Crystals of space group P4/nmm: elastic constant C11, elastic constant C13 and formation energy

We ran PET-MAD-S 1.6 calculations in UPET for 10 crystals of space group P4/nmm. The table shows the resulting elastic constant C11, elastic constant C13 and formation energy.

| crystal | C11 (GPa) | C13 (GPa) | formation energy (eV/atom) |
|---|---|---|---|
| HfTiN2 | 425 | 88.4 | -1.941 |
| ThCu2Ge2 | 165 | 87.5 | -0.498 |
| LaGaPd2Sb | 128 | 76.5 | -0.958 |
| RuSiGe | 242 | 65.5 | -0.261 |
| MgAgP | 136 | 65.1 | -0.354 |
| LaRuC | 188 | 56.4 | -0.092 |
| BaSrF4 | 105 | 46.4 | -4.237 |
| ThBrN | 161 | 32.4 | -2.314 |
| NaAgSe | 66 | 27.1 | -0.750 |
| NaCdSi | 40 | 15.9 | 0.105 |

Across the table, the formation energy ranges from -4.237 eV/atom for BaSrF4 to 0.105 eV/atom for NaCdSi. We see no clear link between the elastic constant C13 and the formation energy here.